# Calculated gap between filled and empty levels and maximum shift of a host atom for point defects in crystals that contain hafnium

This log entry collects the gap between filled and empty levels and maximum shift of a host atom of 15 point defects in crystals that contain hafnium, calculated at the PBE level in VASP 6.6.1.

| crystal | crystal structure | defect | gap between filled and empty levels (eV) | max. shift of a host atom (Å) |
|---|---|---|---|---|
| HfTiS4 | Pc | S vacancy (site 1 of 4), cell of 23 atoms | 0.00 | 0.637 |
| HfSi2SnO8 | Cmm2 | O vacancy (site 4 of 4), cell of 23 atoms | 1.43 | 0.405 |
| HfS2 | – | S vacancy, sheet, cell of 35 atoms | 0.00 | 0.394 |
| HfSiO4 | Cmmm | O vacancy (next to 2 Si), cell of 23 atoms | 0.30 | 0.353 |
| Hf2SiGeO8 | I-4 | Si-on-Hf antisite (site 2 of 2), cell of 24 atoms | 2.68 | 0.341 |
| ZrHfGe2O8 | I-4 | O vacancy (site 1 of 2), cell of 23 atoms | 2.59 | 0.324 |
| HfGeSn2O8 | Pm | O vacancy (site 2 of 8), cell of 23 atoms | 0.84 | 0.322 |
| HfSiC2 | P3m1 | C-on-Si antisite (site 2 of 3), cell of 36 atoms | 0.54 | 0.290 |
| Zr3HfO8 | I-42m | Zr vacancy (site 1 of 2), cell of 23 atoms | 0.00 | 0.254 |
| Hf2TiVO8 | Pm | V-on-Hf antisite (site 2 of 2), cell of 24 atoms | 0.32 | 0.191 |
| HfGeO4 | I4_1/a | Ge-on-Hf antisite, cell of 24 atoms | 1.77 | 0.183 |
| MgHfTa2O8 | P2 | Li interstitial, cell of 25 atoms | 0.00 | 0.161 |
| ZrHf2TiO8 | Cm | Ti-on-Hf antisite (site 2 of 2), cell of 36 atoms | 2.84 | 0.114 |
| Ba2ZrHfO6 | P4/mmm | O vacancy (next to 1 Hf and 1 Zr), cell of 29 atoms | 0.00 | 0.031 |
| ZrHfO4 | P-4m2 | Zr-on-Hf antisite, cell of 24 atoms | 4.19 | 0.018 |

The largest maximum shift of a host atom in the table belongs to the S vacancy in HfTiS4 (0.637 Å), the smallest maximum shift of a host atom to the Zr-on-Hf antisite in ZrHfO4 (0.018 Å). For this set, maximum shift of a host atom shows no obvious dependence on gap between filled and empty levels.